Comparing films with (001) faces by surface energy and minimum direct gap

Here are 6 films with (001) faces with their surface energy and minimum direct gap. Every value comes from an r2SCAN calculation run in GPAW.

| crystal | crystal structure | film | surface energy (J/m²) | minimum direct gap (eV) |
|---|---|---|---|---|
| InAs(001) | Pa-3 | 11.3 Å | 0.5 | 0.61 |
| GaAs(001) | Pa-3 | 3.5 Å | 0.3 | 2.19 |
| CsI3(001) | Pnma | 5.2 Å | 0.1 | 2.36 |
| Na3SbS4(001) | I-43m | 7.1 Å | 0.3 | 2.70 |
| TaAlO4(001) | P2/c | 4.9 Å | 1.5 | 3.19 |
| RbCl(001) | rock salt | 6.7 Å | 0.1 | 5.50 |

Whatever the minimum direct gap, the surface energy seems to go its own way in this table.